## A table of point defects in crystals that contain silicon with their outward shift of the neighbours and maximum shift of a host atom

We calculated the outward shift of the neighbours and maximum shift of a host atom of 8 point defects in crystals that contain silicon with SevenNet-0 in SevenNet, and the table collects the results.

```
crystal	crystal structure	defect	mean outward shift of neighbours (Å)	max. shift of a host atom (Å)
CrSi2	P6_422	Si-on-Cr antisite, cell of 27 atoms	0.079	0.35
Si3Ge3N8	R3	Ge-on-Si antisite, cell of 28 atoms	0.100	0.11
CoNiSi4	P4/mmm	Co vacancy, −1% biaxial strain in the (001) plane, cell of 23 atoms	-0.054	0.09
Mg2Si	antifluorite	Mg-on-Si antisite, cell of 48 atoms	0.142	0.14
Si3Sn2C5	Cm	Sn vacancy (site 1 of 2), cell of 29 atoms	0.049	0.15
Si7Ge3	R3m	Si-on-Ge antisite (site 3 of 3), cell of 30 atoms	-0.049	0.06
HfCoNiSi2	C2/m	Co-on-Hf antisite, cell of 30 atoms	0.002	0.07
Zr2SiGeO8	I-4	O vacancy (next to 1 Si), cell of 23 atoms	-0.193	0.20
```

The largest outward shift of the neighbours belongs to the Mg-on-Si antisite in Mg2Si, at 0.142 Å. The smallest belongs to the O vacancy in Zr2SiGeO8, at -0.193 Å. No clear link between maximum shift of a host atom and outward shift of the neighbours can be seen in these values. A mean outward shift of the neighbours of -0.047 Å holds for the 3 crystals that contain germanium, against 0.044 Å for the rest.